### Results for crystals of three elements: density and Fermi velocity

The following table holds 8 crystals of three elements together with their density and Fermi velocity, all calculated by me with SG4 in VASP.

| crystal | structure | density (g/cm³) | mean Fermi velocity (×10⁵ m/s) |
|---|---|---|---|
| TaNbW2 | Pmmm | 16.122 | 6.644 |
| TaAl2Cu | P4/mmm | 8.486 | 6.564 |
| TaCo2Cu | P4/mmm | 12.569 | 4.167 |
| ScHfN2 | R-3m | 9.300 | 8.822 |
| TaCuIr2 | P4/mmm | 18.384 | 5.557 |
| NbRhIr2 | P4/mmm | 16.652 | 6.089 |
| V2GeC | R3m | 6.738 | 3.180 |
| TaRuGe | P-6m2 | 13.024 | 5.874 |

The density ranges from 6.738 g/cm³ for V2GeC up to 18.384 g/cm³ for TaCuIr2. I looked for a connection between the density and the Fermi velocity but see none that is clear.